### Table of density and formation energy for crystals of three elements

Below are 8 crystals of three elements. Their density and formation energy come from calculations with r2SCAN+D4 in the unnamed plane-wave code. Unlike the other columns, the mean atomic mass is not calculated. It is taken from the formula.

| crystal | structure | mean atomic mass (u) | density (g/cm³) | formation energy (eV/atom) |
|---|---|---|---|---|
| LuGaO3 | R-3 | 58.54 | 8.5 | −2.941 |
| Cu3AsSe4 | P-43m | 72.68 | 5.7 | −0.175 |
| GaIn3Sb4 | Pmm2 | 112.65 | 5.6 | −0.206 |
| Al2In3Sb5 | I-4m2 | 100.72 | 5.2 | −0.215 |
| NaGaO2 | P3m1 | 31.18 | 4.0 | −1.756 |
| K4Br3Cl | Im-3m | 53.94 | 3.0 | −2.097 |
| BaNa2Si4 | Ima2 | 42.24 | 2.7 | −0.223 |
| TeH8C13 | P2/c | 13.26 | 1.9 | 0.041 |

The highest formation energy belongs to TeH8C13, with 0.041 eV/atom. The lowest formation energy belongs to LuGaO3, with −2.941 eV/atom. Looking at the formation energy and the density together, we find no clear relation between them.